Calculated with SevenNet-l3i5 in SevenNet 0.13.0, the outward shift of the neighbours and defect formation energy of 8 niobium vacancies are set out below.

```
crystal,crystal structure,defect,mean outward shift of neighbours (Å),defect formation energy (eV)
TaNbN2,Imm2,"Nb vacancy, cell of 31 atoms",0.08,3.22
LiNbO2,P6_3/mmc,"Nb vacancy, cell of 31 atoms",0.05,3.49
Hf4Nb2C3N3,Pm,"Nb vacancy (next to 4 C and 2 N), cell of 23 atoms",0.06,3.99
TaNbW2,Pmmm,"Nb vacancy, cell of 31 atoms",-0.10,2.49
NbC,rock salt,"Nb vacancy, cell of 53 atoms",0.05,3.43
TaNb3AsP3,Pmm2,"Nb vacancy (next to 6 P), cell of 31 atoms",-0.02,3.02
Ta3Nb2C5,R-3m,"Nb vacancy, cell of 39 atoms",0.05,3.90
KNbO3,Amm2,"Nb vacancy, cell of 29 atoms",-0.24,12.12
```

- The values of outward shift of the neighbours span the interval between the Nb vacancy in KNbO3, with -0.24 Å, and the Nb vacancy in TaNbN2, with 0.08 Å.
- Judged from this table, defect formation energy and outward shift of the neighbours are not related in any obvious manner.
- For the 3 crystals that contain carbon, the outward shift of the neighbours averages 0.05 Å. The remaining entries average -0.05 Å.